# Maximum atomic spin moment and gap between filled and empty levels in a set of point defects in crystals that contain bismuth

The table below lists the maximum atomic spin moment and gap between filled and empty levels of 8 point defects in crystals that contain bismuth, as calculated with r2SCAN in VASP 6.6.1. All calculations start from geometries that had been relaxed with PBEsol.

```
crystal    crystal structure                                      defect  max. spin moment of an atom (μB)  gap between filled and empty levels (eV)
Si3Bi4O12              I-43d         Si-on-Bi antisite, cell of 38 atoms                             0.340                                     2.588
AlBiO3                   R3c                  Pb-doped, cell of 40 atoms                             0.214                                     0.181
Li3BiS3                  R3c                                      25% Pb                             0.179                                     0.077
SrBiTe2F                   –  Bi-on-Sr antisite, sheet, cell of 20 atoms                             0.367                                     0.000
SrBi2O6                P-31m           Bi interstitial, cell of 28 atoms                             0.038                                     0.000
Na3Bi                  Fm-3m                  Ge-doped, cell of 32 atoms                             0.238                                     0.000
Bi2SO2                I4/mmm                Bi vacancy, cell of 24 atoms                             0.319                                     0.000
BiFeO3                   R3c                  As-doped, cell of 30 atoms                             3.945                                     0.000
```

The extremes of the maximum atomic spin moment in this set are As-doped BiFeO3, at 3.945 μB, and the Bi interstitial in SrBi2O6, at 0.038 μB, the former being the largest and the latter the smallest. The maximum atomic spin moment and the gap between filled and empty levels show no evident connection across these crystals.